Density, band gap and formation energy of crystals that contain selenium

The table below lists density, band gap and formation energy for 13 crystals that contain selenium, calculated with r2SCAN in VASP 6.6.1.

```
crystal         structure  density (g/cm³)  band gap (eV)  formation energy (eV/atom)
Cu2Se        antifluorite              7.1          0.000                     -0.0434
Ge3SnSe4             C2/m              5.7          0.000                     -0.1991
Cu3SbSe4            I-42m              5.8          0.000                     -0.2402
Zn2PHSe5              P-1              4.1          2.107                     -0.3502
Cd6Te5Se             P2/m              7.0          0.000                     -0.4263
TaNbW2Se8              Pm              8.4          0.000                     -0.4709
Cd10Te8SeS             Pm              5.6          0.761                     -0.5833
SnPb3Se4             C2/m              7.6          0.350                     -0.6107
Zn3CdTeSe2S            Cm              5.3          1.330                     -0.7426
LuScAl2Se6         P2_1/c              5.3          0.820                     -1.3411
Mg5TeSe4            I-4m2              3.4          2.510                     -1.3753
MgSe             wurtzite              3.3          3.338                     -1.4753
SrSeS                Cmme              3.8          1.252                     -1.4881
```

Band gap generally runs against density: crystals whose density is higher mostly have a smaller band gap. Compare SnPb3Se4 and Ge3SnSe4: SnPb3Se4 has the higher density (7.6 g/cm³, 5.7 g/cm³), yet its band gap of 0.350 eV is larger than that of Ge3SnSe4, 0.000 eV.